**Worked example: mean nearest-neighbour distance and lattice parameter c for crystals of space group R3 that contain sulfur**

The mean nearest-neighbour distance and lattice parameter c of 11 crystals of space group R3 that contain sulfur are given below. These values come from calculations with rev-vdW-DF2 in VASP 6.6.1.

```
crystal,mean nearest-neighbour distance (Å),c (Å)
Hf3Se5S,2.614,18.40
Ni2Sb2Se3S3,2.442,19.54
Ni2Bi2Se3S3,2.431,19.05
TiTaSnS6,2.428,17.07
VSb2S6,2.415,18.41
SnBiPS6,2.370,17.18
Co2P2Se3S3,2.239,18.16
Mn2P2Se3S3,2.223,19.40
Ni2P2Se3S3,2.200,18.96
VP2S6,2.088,18.50
VS6N2,1.774,16.89
```

Of all the crystals, Hf3Se5S has the largest mean nearest-neighbour distance, with 2.614 Å. At the other end stands VS6N2, with 1.774 Å. We look for a trend between the lattice parameter c and the mean nearest-neighbour distance. This table shows none.